### Crystals of space group R-3m that contain sulfur: calculated band gaps

Below are 6 crystals of space group R-3m that contain sulfur with their band gaps, as calculated using ABINIT 10.8.3 with PBE. Prior to the calculations, each structure was relaxed with PBEsol. Mean atomic masses were derived from the formulas, not obtained from the calculations.

| crystal | mean atomic mass (u) | band gap (eV) |
|---|---|---|
| KBiS2 | 78 | 1.500 |
| CdSnS2 | 74 | 0.232 |
| KLuS2 | 70 | 2.233 |
| TiSn3S8 | 55 | 0.487 |
| KYS2 | 48 | 2.287 |
| TiNbS4 | 45 | 0.000 |

The largest band gap in the table belongs to KYS2 (2.287 eV), the smallest to TiNbS4 (0.000 eV). In this set, knowing the mean atomic mass of a crystal says little about its band gap. Mean band gap: 2.007 eV for the 3 crystals that contain potassium, 0.240 eV for all others. Band gaps calculated with PBE are usually smaller than measured ones.